Formation energy, elastic constant C12, shear modulus and mean nearest-neighbour distance for a set of crystals that contain silicon

The table below lists the formation energy, elastic constant C12, shear modulus and mean nearest-neighbour distance of 7 crystals that contain silicon, all calculated with PET-MAD-S 1.6 in UPET.

| crystal | structure | formation energy (eV/atom) | C12 (GPa) | shear modulus (GPa) | mean nearest-neighbour distance (Å) |
|---|---|---|---|---|---|
| Hf3Si3N8 | R-3m | -1.268 | 145 | 159.2 | 1.8826 |
| TaSi5C6 | P3m1 | -0.227 | 94 | 146.8 | 1.9042 |
| WSiC2 | P-4m2 | 0.365 | 126 | 74.6 | 1.9250 |
| SiGe4Sn | P3m1 | 0.057 | 39 | 33.8 | 2.4673 |
| Si3Ge5Sn2 | I-4m2 | 0.060 | 31 | 35.8 | 2.4685 |
| Si4Ge7Sn3 | R3m | 0.071 | 41 | 35.4 | 2.4699 |
| ZrHfSi2 | P4/mmm | -0.651 | 159 | 44.0 | 2.6740 |

There is a tendency, rather than a strict rule, for a larger mean nearest-neighbour distance to accompany a lower shear modulus. One case running against this is ZrHfSi2, whose mean nearest-neighbour distance (2.6740 Å) exceeds that of SiGe4Sn (2.4673 Å) while its shear modulus (44.0 GPa) is higher than that of SiGe4Sn (33.8 GPa). Compare TaSi5C6 and WSiC2: their mean nearest-neighbour distances are almost equal, at 1.9042 Å and 1.9250 Å, whereas their shear moduli differ markedly, at 146.8 GPa and 74.6 GPa.